**Lattice parameter a and density in a set of crystals of space group P3m1 that contain nitrogen**

The values in the following table are lattice parameter a and density for 8 crystals of space group P3m1 that contain nitrogen, all computed with PBE in VASP.

```
crystal     a (Å)  density (g/cm³)
Al3In3PN5    3.40             5.03
Y3Sc2AlN6    3.30             5.13
ScAlIn2N4    3.46             5.18
V8Al2C3N3    2.92             5.34
AlFeSbN      3.07             5.66
AlGa5In2N8   3.29             5.88
Ru2Mo2CN3    2.91             8.87
Cr2W2PN3     2.85            11.06
```

There is a tendency for the lattice parameter a to go down as the density goes up, with some exceptions. For AlGa5In2N8 and V8Al2C3N3 the order is different: AlGa5In2N8 has the higher density (5.88 g/cm³ versus 5.34 g/cm³), while its lattice parameter a (3.29 Å) is larger than that of V8Al2C3N3 (2.92 Å). Cr2W2PN3 has the highest density here, at 11.06 g/cm³, and Al3In3PN5 the lowest, at 5.03 g/cm³.